**Calculated elastic constant C44 and volume per atom of crystals that contain platinum**

The table lists the elastic constant C44 and volume per atom of 12 crystals that contain platinum. All values were calculated with PBEsol in VASP.

```
crystal   structure  C44 (GPa)  volume per atom (Å³)
PtTeS         F-43m      28.89                  24.6
PtTe2          Pa-3      30.15                  23.8
K4NiPtH4     P4/mmm       7.44                  19.4
LiPt2S3        R-3m       4.13                  18.6
Pt3S4         Fd-3m      45.61                  17.5
AgPt          P-3m1      36.81                  15.6
TiPt      CsCl type      56.36                  15.5
MgTiPt2      P4/mmm     100.51                  15.2
AgPt7         Fm-3m     102.61                  15.1
FeCo2Pt3     P4/mmm     141.35                  13.1
Al2CoPt      P4/mmm     114.62                  12.8
Al3Ni4Pt      Im-3m     152.66                  12.1
```

The largest volume per atom in the table belongs to PtTeS, with 24.6 Å³. The smallest belongs to Al3Ni4Pt, with 12.1 Å³. Crystals with a larger volume per atom mostly have a lower elastic constant C44. PtTeS and LiPt2S3 go against this tendency. PtTeS has the larger volume per atom, 24.6 Å³ against 18.6 Å³. Yet its elastic constant C44 is higher, 28.89 GPa against 4.13 GPa.